Calculated density of states near the Fermi level and substitution energy of antimony-doped crystals

Listed: density of states near the Fermi level and substitution energy of 13 antimony-doped crystals. All values were calculated with PBEsol in the unnamed plane-wave code.

| crystal | crystal structure | defect | DOS within 0.4 eV of the Fermi level (states/eV per atom) | substitution energy (eV) |
|---|---|---|---|---|
| Cu2PS4 | I-42m | Sb-doped, cell of 56 atoms | 0.65 | 1.09 |
| ThNi2Ge2 | I4/mmm | Sb-doped, +0.75% biaxial strain in the (001) plane, cell of 25 atoms | 0.57 | 0.25 |
| WN | wurtzite | Sb-doped, cell of 36 atoms | 0.53 | 1.83 |
| InP | rock salt | Sb-doped, cell of 32 atoms | 0.51 | 0.44 |
| MgPt5P | P4/mmm | Sb-doped, cell of 28 atoms | 0.43 | 1.81 |
| Ag3BiTe4 | C2/m | Sb-doped, cell of 24 atoms | 0.43 | 0.46 |
| ZnCuS2 | P3m1 | Sb-doped, +2% biaxial strain in the (0001) plane, cell of 36 atoms | 0.38 | -0.56 |
| Ag4SnBi | F-43m | Sb-doped, cell of 24 atoms | 0.32 | 0.19 |
| ZrHfTaSe6 | – | Sb-doped, sheet, cell of 27 atoms | 0.31 | 1.83 |
| NiSi | Pnma | Sb-doped, cell of 32 atoms | 0.29 | 1.63 |
| Pt2SiGe | Pmc2_1 | Sb-doped, cell of 32 atoms | 0.27 | 1.09 |
| WSiGe | C2/m | Sb-doped, cell of 36 atoms | 0.21 | 1.48 |
| Pd2Si | P-62m | Sb-doped, cell of 27 atoms | 0.19 | 0.85 |

Density of states near the Fermi level: maximum for Sb-doped Cu2PS4 (0.65 states/eV per atom), minimum for Sb-doped Pd2Si (0.19 states/eV per atom). Sorting by the density of states near the Fermi level gives no clear ordering of the substitution energy. The 4 crystals that contain silicon have a mean density of states near the Fermi level of 0.24 states/eV per atom, the others one of 0.46 states/eV per atom. Only neutral defects were considered, and atoms were taken as exchanged with the pure elements.